For 6 crystals of space group R-3, the table gives the maximum atomic spin moments as calculated with PBEsol+U in VASP. The crystal structures had been relaxed with PBEsol beforehand. Unlike the other columns, the mean atomic mass is fixed by the chemical formula. Calculations of this kind do not show whether all of these crystals can be made. Some of them exist only on paper.

| crystal | max. spin moment of an atom (μB) | mean atomic mass (u) |
|---|---|---|
| MnSnO3 | 4.62 | 44 |
| CdFeC2O6 | 3.78 | 29 |
| La2VCrO6 | 2.88 | 48 |
| TiCoO3 | 2.68 | 31 |
| La2CrNiO6 | 2.32 | 48 |
| TiNiO3 | 1.74 | 31 |

The largest maximum atomic spin moment belongs to MnSnO3 (4.62 μB), the smallest maximum atomic spin moment to TiNiO3 (1.74 μB). Sorting by the mean atomic mass does not give any clear pattern in the maximum atomic spin moment.